Results for point defects in crystals that contain tungsten: change in volume per atom and distance to the site's neighbours

Listed here are change in volume per atom and distance to the site's neighbours for 12 point defects in crystals that contain tungsten. They were obtained from calculations with VASP at the rev-vdW-DF2 level.

```
crystal,crystal structure,defect,change in volume (%),mean distance to neighbours (Å)
WMoO6,Pm,"V-doped, cell of 32 atoms",-0.583,1.848
NbWS4,P-6m2,"Re-doped, cell of 24 atoms",-1.407,2.407
WMoSe3S,P3m1,"P-doped, cell of 24 atoms",-0.678,2.429
WSe2,P6_3/mmc,"25% Fe, +4.5% biaxial strain in the (0001) plane",-2.287,2.434
WSeS,P3m1,"As-doped, cell of 36 atoms",-0.178,2.558
WTeS,P-6m2,"Cl-doped, cell of 24 atoms",1.046,2.560
WMoSeS3,R3m,"As-doped, −1.5% biaxial strain in the (0001) plane, cell of 24 atoms",-0.292,2.574
WMo3Se8,P-6m2,"Nb-doped, cell of 36 atoms",0.301,2.578
W2Mo2Te3S5,P3m1,"As-doped, cell of 36 atoms",-0.880,2.585
WMo3S8,Pmm2,"Sb-doped, cell of 24 atoms",2.731,2.783
WMo3Te6S2,P-6m2,"I-doped, cell of 36 atoms",1.811,2.822
W3MoTe8,P-6m2,"Sb-doped, cell of 36 atoms",2.438,2.960
```

A larger distance to the site's neighbours mostly goes with a larger change in volume per atom in this set. As-doped W2Mo2Te3S5 and As-doped WSeS do not follow this tendency. As-doped W2Mo2Te3S5 has the larger distance to the site's neighbours (2.585 Å against 2.558 Å), but its change in volume per atom (-0.880 %) is smaller than that of As-doped WSeS (-0.178 %). One more exception is given by WSe2 with 25% Fe and V-doped WMoO6. Although the distance to the site's neighbours of WSe2 with 25% Fe is larger (2.434 Å compared with 1.848 Å), the change in volume per atom of WSe2 with 25% Fe is smaller (-2.287 % compared with -0.583 %). The largest change in volume per atom in the table belongs to Sb-doped WMo3S8 (2.731 %), the smallest to WSe2 with 25% Fe (-2.287 %). A mean change in volume per atom of 1.104 % is found for the 4 crystals that contain tellurium, and one of -0.299 % for the rest.